This table covers 17 point defects in crystals that contain aluminium. Its columns hold the outward shift of the neighbours, defect formation energy, maximum gap near the Fermi level and maximum shift of a host atom, which we obtain from PBEsol calculations in VASP 6.6.1.

| crystal | crystal structure | defect | mean outward shift of neighbours (Å) | defect formation energy (eV) | max. gap near the Fermi level (eV) | max. shift of a host atom (Å) |
|---|---|---|---|---|---|---|
| AlGaO3 | Cm | Al-on-Ga antisite (6-fold site), cell of 30 atoms | -0.1 | -2.98 | 3.249 | 0.08 |
| AlInCdO4 | R3m | Al-on-In antisite, cell of 28 atoms | -0.2 | -2.77 | 0.963 | 0.19 |
| Al2GaInN4 | Cm | Al-on-Ga antisite, cell of 32 atoms | 0.0 | -1.79 | 1.758 | 0.06 |
| AlSnHN2 | P-6m2 | Al-on-Sn antisite, cell of 30 atoms | -0.1 | -0.89 | 0.211 | 0.11 |
| AlGaIn2N4 | I-4 | Ga-on-In antisite (site 1 of 2), cell of 32 atoms | -0.1 | -0.88 | 1.012 | 0.15 |
| InAlSb2 | P-4m2 | In-on-Al antisite, cell of 32 atoms | 0.1 | 0.07 | 0.453 | 0.12 |
| ScAlIn2O6 | R3 | Al-on-Sc antisite, cell of 40 atoms | -0.1 | 1.56 | 2.401 | 0.15 |
| ScAlInN3 | P3m1 | N vacancy (next to 3 In and 3 Sc), −1.5% biaxial strain in the (0001) plane, cell of 23 atoms | 0.0 | 2.67 | 1.159 | 0.05 |
| Al3GaO6 | R3 | Ga-on-Al antisite (site 2 of 3), cell of 40 atoms | 0.1 | 3.06 | 4.677 | 0.06 |
| Al5In3N8 | P3m1 | N vacancy (site 1 of 8), cell of 47 atoms | 0.0 | 4.16 | 0.516 | 0.32 |
| AlGa2AsP2 | Imm2 | Ga vacancy (next to 4 P), cell of 29 atoms | -0.2 | 4.41 | 1.235 | 0.17 |
| Al2SiO5 | Pnma | Si-on-Al antisite (6-fold site), cell of 32 atoms | -0.1 | 4.68 | 4.644 | 0.09 |
| LiAlO2 | R-3m | Li vacancy, cell of 27 atoms | 0.1 | 4.98 | 6.443 | 0.06 |
| AlGa3O6 | Cm | O vacancy (site 4 of 6), cell of 29 atoms | 0.0 | 5.01 | 2.275 | 0.35 |
| AlInO3 | P6_3/mmc | O vacancy (3-fold site), cell of 29 atoms | 0.0 | 6.29 | 0.805 | 0.04 |
| AlN | zinc blende | Al vacancy, cell of 31 atoms | 0.2 | 6.48 | 2.420 | 0.21 |
| Sc3Al2N5 | C2/m | Sc vacancy (site 1 of 2), cell of 29 atoms | 0.1 | 9.15 | 0.943 | 0.18 |

The O vacancy in AlGa3O6 has the largest maximum shift of a host atom in the table, 0.35 Å, and the O vacancy in AlInO3 has the smallest maximum shift of a host atom, 0.04 Å. Across the table, the maximum shift of a host atom and the maximum gap near the Fermi level vary without a clear pattern between them.

These are neutral defects. Their energies use the pure elements as the reservoir for exchanged atoms.